The table below covers 7 point defects in crystals that contain gallium. Its columns give the density of states near the Fermi level and maximum shift of a host atom. None of these values was measured. They come from r2SCAN+rVV10 calculations in the unnamed plane-wave code.

| crystal | crystal structure | defect | DOS within 0.4 eV of the Fermi level (states/eV per atom) | max. shift of a host atom (Å) |
|---|---|---|---|---|
| Li2Ga4PtRh | R-3m | Rh-on-Li antisite, cell of 32 atoms | 0.30 | 0.042 |
| ThGa | Pnma | Th vacancy (site 2 of 2), cell of 31 atoms | 0.82 | 0.063 |
| Ga2GeSb2Te7 | P3m1 | Te-on-Sb antisite (site 2 of 2), cell of 36 atoms | 0.33 | 0.074 |
| SrGa2NiPt | P4/nmm | Ni-on-Ga antisite (4-fold site), cell of 30 atoms | 0.52 | 0.080 |
| GaFe3Co4 | P4/mmm | Ga-on-Co antisite, cell of 32 atoms | 0.28 | 0.088 |
| GaGe3BiTe6 | R3m | Cu interstitial, cell of 34 atoms | 0.29 | 0.101 |
| Al3GaIn2As6 | C2/m | Al vacancy (site 2 of 2), cell of 35 atoms | 0.22 | 0.741 |

The Al vacancy in Al3GaIn2As6 has the largest maximum shift of a host atom in the table, at 0.741 Å. The Rh-on-Li antisite in Li2Ga4PtRh has the smallest maximum shift of a host atom, at 0.042 Å. Compare the maximum shift of a host atom with the density of states near the Fermi level. On the whole, a larger maximum shift of a host atom comes with a lower density of states near the Fermi level. The tendency does not always hold. For the Ni-on-Ga antisite in SrGa2NiPt the maximum shift of a host atom is 0.080 Å, for the Rh-on-Li antisite in Li2Ga4PtRh it is 0.042 Å. The density of states near the Fermi level of the Ni-on-Ga antisite in SrGa2NiPt is 0.52 states/eV per atom, which is higher than the 0.30 states/eV per atom of the Rh-on-Li antisite in Li2Ga4PtRh.